Each row is one of 7 crystals of space group C2/m that contain selenium, with its Poisson's ratio, Debye temperature, Young's modulus and longitudinal speed of sound as calculated with PET-OMat-S in UPET.

| crystal | Poisson's ratio | elastic Debye temperature (K) | Young's modulus (GPa) | longitudinal speed of sound (km/s) |
|---|---|---|---|---|
| Mg6Te5Se | 0.228 | 296 | 79.9 | 4.458 |
| AlGaSe3 | 0.272 | 288 | 74.8 | 4.421 |
| Ta3NbSe8 | 0.178 | 303 | 124.6 | 4.188 |
| Ba5SeS4 | 0.256 | 236 | 58.6 | 4.059 |
| Ge6Te3Se2S | 0.242 | 268 | 78.9 | 4.042 |
| Sn6Te3Se2S | 0.309 | 196 | 51.9 | 3.463 |
| Pb6Te3Se2S | 0.301 | 167 | 52.1 | 2.999 |

Nothing in the table has a Poisson's ratio above that of Sn6Te3Se2S, 0.309, or below that of Ta3NbSe8, 0.178. On the whole, Young's modulus and Poisson's ratio pull in opposite directions, in the sense that crystals whose Young's modulus is higher mostly have a lower Poisson's ratio. Not every pair fits. With 74.8 GPa, AlGaSe3 has a higher Young's modulus than Ba5SeS4 (58.6 GPa), and still its Poisson's ratio of 0.272 is higher than that of Ba5SeS4, 0.256. Split the table into the 4 crystals that contain sulfur and the others, and the mean Poisson's ratio is 0.277 for the first group and 0.226 for the second.